Point defects in crystals that contain nitrogen: substitution energy, distance to the site's neighbours and density of states near the Fermi level

Here are 12 point defects in crystals that contain nitrogen with their substitution energy, distance to the site's neighbours and density of states near the Fermi level. These values come from r2SCAN calculations run in the unnamed plane-wave code.

```
crystal   crystal structure                                                             defect  substitution energy (eV)  mean distance to neighbours (Å)  DOS within 0.4 eV of the Fermi level (states/eV per atom)
W2MoN3                P-6m2  C-doped, +2% biaxial strain in the (0001) plane, cell of 24 atoms                    -0.953                           2.1899                                                        0.3
NbMoN2                 P3m1                                         Zr-doped, cell of 32 atoms                    -0.753                           2.2959                                                        0.3
TaNb4N5               P-6m2                                         Ti-doped, cell of 40 atoms                    -0.466                           2.2152                                                        0.2
Ti2AlN             P6_3/mmc                                         Si-doped, cell of 32 atoms                    -0.074                           2.8682                                                        0.4
ZrN               rock salt                                         Hf-doped, cell of 32 atoms                     0.072                           2.2509                                                        0.3
Zr5HfN6                 P-1                                         Ti-doped, cell of 24 atoms                     0.383                           2.2469                                                        0.3
Hf5C2N3                R-3m                                          B-doped, cell of 30 atoms                     1.142                           2.3100                                                        0.2
Zr4Hf3N7               C2/m                                          C-doped, cell of 28 atoms                     1.317                           2.2591                                                        0.3
NbN                 WC type                                         Cr-doped, cell of 36 atoms                     2.266                           2.1823                                                        0.1
ZrTi4N5                R-3m                                          B-doped, cell of 40 atoms                     2.504                           2.1478                                                        0.4
TaWN2                  Pmm2                                         Ru-doped, cell of 24 atoms                     2.739                           2.3393                                                        0.3
Ta2W2CN3               P3m1                                         Se-doped, cell of 32 atoms                     4.850                           2.3903                                                        0.3
```

In this set, Si-doped Ti2AlN has the largest distance to the site's neighbours, 2.8682 Å, and B-doped ZrTi4N5 the smallest, 2.1478 Å. If you compare the density of states near the Fermi level column with the distance to the site's neighbours column, there is no clear pattern between them in this set.

The defect energies are for neutral defects, with atoms taken from or given to the pure elements.